## Computed density of states near the Fermi level and substitution energy for point defects in crystals that contain sulfur

For 10 point defects in crystals that contain sulfur, the density of states near the Fermi level and substitution energy have been calculated with PBEsol, using VASP 6.6.1. The results are collected in the table below.

| crystal | crystal structure | defect | DOS within 0.4 eV of the Fermi level (states/eV per atom) | substitution energy (eV) |
|---|---|---|---|---|
| Cu2GeS3 | Imm2 | Si-doped, cell of 30 atoms | 0.139 | −0.728 |
| Cd3GeS4 | R3m | In-doped, cell of 32 atoms | 0.089 | −0.488 |
| MoCS | Cmc2_1 | P-doped, cell of 36 atoms | 0.254 | −0.391 |
| NiCuS2 | P3m1 | Mn-doped, cell of 36 atoms | 0.480 | −0.245 |
| MnS | rock salt | Cr-doped, cell of 32 atoms | 0.602 | −0.060 |
| Ti3SeS2 | Cm | Zr-doped, cell of 36 atoms | 0.329 | −0.004 |
| GaCuS2 | R-3m | Ge-doped, cell of 28 atoms | 0.358 | 0.416 |
| CuS | P6_3/mmc | Se-doped, cell of 36 atoms | 0.307 | 0.571 |
| NbS2 | – | V-doped, sheet, cell of 36 atoms | 0.507 | 0.573 |
| NbS | NiAs type | Te-doped, cell of 36 atoms | 0.617 | 2.679 |

Among all entries, the density of states near the Fermi level is highest for Te-doped NbS, with 0.617 states/eV per atom, and lowest for In-doped Cd3GeS4, with 0.089 states/eV per atom. On the whole, density of states near the Fermi level and substitution energy move in the same direction across the table, although individual crystals depart from this. Mn-doped NiCuS2 and Se-doped CuS form an exception: the higher density of states near the Fermi level belongs to Mn-doped NiCuS2 (0.480 states/eV per atom, compared with 0.307 states/eV per atom), whereas its substitution energy (−0.245 eV) is lower than that of Se-doped CuS (0.571 eV).

The defects are neutral, and their energies refer to atoms exchanged with the pure elements.